**Calculated transverse speed of sound and mean nearest-neighbour distance of crystals of space group Cm that contain selenium**

In this round I calculated transverse speed of sound and mean nearest-neighbour distance for 7 crystals of space group Cm that contain selenium using UPET 0.3.1 with PET-OMat-S+D3(BJ), and I list the values here.

```
crystal      transverse speed of sound (km/s)  mean nearest-neighbour distance (Å)
MgCd5SeS5                                1.88                               2.5164
K2Na2H4SeS3                              1.67                               1.8640
Cd4HgTeSe4                               1.47                               2.6671
Cd3HgTe3Se                               1.40                               2.7468
ZnHg3Se4                                 1.38                               2.5640
CsKSe3                                   1.36                               2.8313
Cd2Hg2Te3Se                              1.31                               2.7476
```

As far as I can see, the mean nearest-neighbour distance tends to run against the transverse speed of sound: where the transverse speed of sound is higher, the mean nearest-neighbour distance is usually smaller. I note an exception in MgCd5SeS5 compared with K2Na2H4SeS3: its transverse speed of sound is higher (1.88 km/s versus 1.67 km/s), while its mean nearest-neighbour distance is larger (2.5164 Å versus 1.8640 Å). I split the table: the mean transverse speed of sound is 1.39 km/s for the 4 crystals that contain mercury and 1.64 km/s for the remaining ones.